Table of films that contain zirconium with band gap, mean nearest-neighbour distance, electron affinity and ionisation energy

We calculate band gap, mean nearest-neighbour distance, electron affinity and ionisation energy for 8 films that contain zirconium with LDA, running VASP, and list the results below.

```
crystal            crystal structure    film  band gap (eV)  mean nearest-neighbour distance (Å)  electron affinity (eV)  ionisation energy (eV)
CaZrO3(11-20)                   P3m1   3.5 Å           3.66                                2.021                     2.2                     5.8
ZrHfO4(100)                     Pmmn   7.1 Å           3.42                                1.997                     2.6                     6.0
ZrSiO4(110)                 I4_1/amd   9.3 Å           4.31                                1.712                     3.8                     8.1
ZrHfNi2Sn2(11-20)                R3m   4.2 Å           0.28                                2.438                     4.1                     4.4
ZrO2(100)                     Pca2_1   7.8 Å           3.50                                2.013                     4.2                     7.7
ZrTiO4(100)                    I-4m2   5.8 Å           2.55                                1.884                     4.4                     6.9
Zr2TeSO2(100)                   P2_1  17.4 Å           0.96                                2.253                     4.6                     5.5
Zr2HfS6(11-20)                 P-3m1   9.3 Å           0.41                                2.468                     5.0                     5.4
```

The mean nearest-neighbour distance and the ionisation energy tend to move in opposite directions: a larger mean nearest-neighbour distance usually comes with a lower ionisation energy. Not every pair follows the pattern. For ZrO2(100) and ZrHfO4(100), the mean nearest-neighbour distances are 2.013 Å and 1.997 Å, so ZrO2(100) has the larger mean nearest-neighbour distance, yet the ionisation energies are 7.7 eV and 6.0 eV, and the ionisation energy of ZrO2(100) is the higher one.